**Worked example: gap between filled and empty levels and maximum atomic spin moment for point defects in crystals that contain strontium**

This exercise uses calculated data for 9 point defects in crystals that contain strontium. The table gives gap between filled and empty levels and maximum atomic spin moment, obtained with HSE06 in VASP 6.6.1. The geometries used here come from an earlier relaxation with r2SCAN.

| crystal | crystal structure | defect | gap between filled and empty levels (eV) | max. spin moment of an atom (μB) |
|---|---|---|---|---|
| SrSnO3 | Imma | 4.17% P | 1.511 | 0.36 |
| Sr2As | I4/mmm | Ge-doped, cell of 30 atoms | 0.000 | 0.03 |
| SrAu2O4 | I4_1/a | Au interstitial, cell of 29 atoms | 0.376 | 0.22 |
| Sr3GeO5 | P-43m | Bi-doped, cell of 36 atoms | 1.493 | 0.18 |
| SrWO4 | I4_1/a | Lu-doped, cell of 24 atoms | 1.009 | 0.68 |
| SrTiO3 | I4/mcm | 16.7% N | 0.000 | 0.60 |
| SrSiO3 | C2/c | Sb-doped, cell of 30 atoms | 2.158 | 0.28 |
| Sr4SnO6 | R-3c | In-doped, cell of 44 atoms | 0.350 | 0.14 |
| Sr3V2O8 | R-3m | Lu-doped, cell of 26 atoms | 0.000 | 0.96 |

Sorting by the maximum atomic spin moment does not put the gap between filled and empty levels in any clear order. The two quantities appear unrelated here.